For 10 crystals that contain barium, we calculated the minimum optical phonon frequency and elastic constant C13 with MACE-MPA-0+D3(BJ), using MACE 0.3.16. The results are collected in the table below. The mean atomic mass is given for reference and follows from the formula, not from the calculations.

| crystal | structure | mean atomic mass (u) | min. optical phonon at Γ (cm⁻¹) | C13 (GPa) |
|---|---|---|---|---|
| BaCaSb4O12 | P-31m | 47.6 | 65 | 48.4 |
| BaGeCO | P3m1 | 59.5 | 82 | 45.0 |
| Ba6Na2BiAsO12 | R-3 | 61.2 | 79 | 40.9 |
| Ba6Na2TaBiO12 | R-3 | 66.0 | 74 | 47.9 |
| BaSr2Hf3O9 | P-3m1 | 66.1 | −122 | 109.0 |
| Ba2ZrPbO6 | P4/mmm | 66.9 | −65 | 72.6 |
| BaSrPt2O6 | P-6m2 | 71.1 | −66 | 32.6 |
| Ba3Lu2O6 | I4/mmm | 78.0 | 50 | 55.0 |
| BaSrSeO | P4/mmm | 80.0 | −142 | 14.7 |
| Ba2Ca2BiPS | I4mm | 89.5 | 12 | 11.0 |

As a rule, though not without exceptions, the crystals with the higher minimum optical phonon frequencies show the lower mean atomic masses. An example that departs from the trend is Ba3Lu2O6. Its minimum optical phonon frequency of 50 cm⁻¹ lies above the −122 cm⁻¹ of BaSr2Hf3O9, yet its mean atomic mass is higher: 78.0 u against 66.1 u. The same kind of deviation appears for Ba6Na2BiAsO12 relative to BaCaSb4O12, since Ba6Na2BiAsO12 combines a higher minimum optical phonon frequency (79 cm⁻¹, compared with 65 cm⁻¹) with a higher mean atomic mass (61.2 u, compared with 47.6 u). Of all entries, BaGeCO shows the highest minimum optical phonon frequency and BaSrSeO the lowest, at 82 cm⁻¹ and −142 cm⁻¹ respectively. Negative entries in the table of phonon frequencies correspond to imaginary frequencies. Their presence shows that the structure, as given, is not stable.